The longitudinal speed of sound, formation energy and elastic constant C12 of crystals that contain sodium

The calculations cover 14 crystals that contain sodium. They were run with PBE in VASP. The table collects the resulting longitudinal speed of sound, formation energy and elastic constant C12.

```
crystal             longitudinal speed of sound (km/s)  formation energy (eV/atom)  C12 (GPa)
Na2TaNbO6 (Fm-3m)                                  7.8                      -2.587      71.89
CsNaI2 (P-3m1)                                     2.2                      -1.467       7.51
NaLaSn2O6 (P4/mmm)                                 6.4                      -2.074      67.80
Cs2Na2PBr (P4mm)                                   2.6                      -0.767       2.23
Na2ClF (P4/mmm)                                    4.9                      -2.157      19.88
NaScPd2 (P4/mmm)                                   3.6                      -0.565      43.36
NaLiCl2 (P4/mmm)                                   4.9                      -1.801      17.10
NaNbO3 (R-3)                                       5.6                      -2.557      91.63
KNaGeF6 (F-43m)                                    4.4                      -2.708      17.46
NaLiTa2O6 (R3)                                     5.4                      -2.679      41.09
Na8SeS3 (Pm-3m)                                    5.0                      -1.069      14.96
NaCuAs (P6_3/mmc)                                  4.0                      -0.216      58.51
Na3P (P6_3/mmc)                                    5.0                      -0.348      20.62
Na2LiSbI6 (P4/m)                                   2.2                      -0.885       9.80
```

Split the table into two groups. The 4 crystals that contain oxygen average 6.3 km/s in longitudinal speed of sound. The rest average 3.9 km/s. Crystals with a higher longitudinal speed of sound mostly have a higher elastic constant C12 as well. This is a tendency, not a strict rule. Na8SeS3 and NaScPd2 do not fit the tendency. Na8SeS3 has a higher longitudinal speed of sound (5.0 km/s, against 3.6 km/s for NaScPd2). Its elastic constant C12 is lower all the same (14.96 GPa, against 43.36 GPa).